For 7 crystals that contain fluorine, the net spin moment per atom, formation energy and volume per atom were computed with VASP using PBE+U. The values are collected in the table below. Strictly speaking, the mean atomic mass is not an outcome of the calculations but a consequence of the composition given by the formula.

| crystal | structure | net moment per atom (μB) | mean atomic mass (u) | formation energy (eV/atom) | volume per atom (Å³) |
|---|---|---|---|---|---|
| RbMnBe3F9 | P-6c2 | 0.357 | 24.2 | −3.41 | 14.59 |
| LuCo2F8 | I-42m | 0.000 | 40.4 | −3.03 | 11.81 |
| Cs2ZrNi3F12 | R-3m | 0.111 | 42.3 | −3.02 | 17.07 |
| Rb2KMnF6 | I4/mmm | 0.400 | 37.9 | −2.99 | 18.48 |
| Na2MnFeF6 | P4/mbm | 0.000 | 27.1 | −2.84 | 13.58 |
| MgCrAg2F7 | Imma | 0.273 | 38.6 | −2.63 | 13.75 |
| FeReF7 | P2_1/m | 0.000 | 41.7 | −2.43 | 13.35 |

Splitting the table, one finds a mean net spin moment per atom of 0.252 μB among the 3 crystals that contain manganese and of 0.096 μB among the others. The table shows a general tendency for the volume per atom to rise with the net spin moment per atom, even if individual crystals depart from it. A comparison of RbMnBe3F9 with Cs2ZrNi3F12 runs the other way. With 0.357 μB against 0.111 μB, the net spin moment per atom of RbMnBe3F9 is larger, while its volume per atom, 14.59 Å³ against 17.07 Å³, is smaller.